**Calculated elastic constant C13, mean nearest-neighbour distance, maximum zone-centre phonon frequency without LO shift and elastic constant C33 of crystals of space group I-42m**

The table below collects the elastic constant C13, mean nearest-neighbour distance, maximum zone-centre phonon frequency without LO shift and elastic constant C33 of 15 crystals of space group I-42m, all of which were calculated with PBEsol in VASP.

| crystal | C13 (GPa) | mean nearest-neighbour distance (Å) | max. phonon at Γ, no LO shift (cm⁻¹) | C33 (GPa) |
|---|---|---|---|---|
| NaInCd2Se4 | 36.4 | 2.63 | 208.2 | 44.85 |
| In4SbAs2P | 43.2 | 2.61 | 304.4 | 76.08 |
| NbCu3Te4 | 54.8 | 2.56 | 241.2 | 73.29 |
| ZnCu2GeTe4 | 45.9 | 2.56 | 221.6 | 75.43 |
| AlGa2InP4 | 59.8 | 2.38 | 444.6 | 123.09 |
| Al4AsP3 | 63.3 | 2.38 | 428.4 | 122.63 |
| Zn2InCuS4 | 65.3 | 2.31 | 334.1 | 102.21 |
| GaInCu2S4 | 68.3 | 2.30 | 356.1 | 105.31 |
| Si7C | 77.7 | 2.09 | 696.1 | 186.29 |
| InB3P4 | 79.6 | 2.05 | 724.0 | 227.31 |
| Li3BiO4 | 52.2 | 1.97 | 598.7 | 74.06 |
| Li3NbO4 | 53.3 | 1.90 | 807.3 | 85.75 |
| Rb3TaO8 | 15.3 | 1.87 | 903.4 | 42.65 |
| Rb3NbO8 | 15.4 | 1.86 | 913.3 | 43.25 |
| Rb3VO8 | 17.1 | 1.83 | 958.3 | 48.36 |

On the whole, crystals with a higher elastic constant C13 also tend to have a higher elastic constant C33, although the tendency is not without exceptions. The comparison between NbCu3Te4 and In4SbAs2P does not fit this picture. The elastic constant C13 of NbCu3Te4 is 54.8 GPa, higher than the 43.2 GPa of In4SbAs2P, but the elastic constant C33 of NbCu3Te4 is lower, at 73.29 GPa compared with 76.08 GPa. Each step down the group in the series Rb3VO8 17.1 GPa, Rb3NbO8 15.4 GPa, Rb3TaO8 15.3 GPa brings a decrease in the elastic constant C13.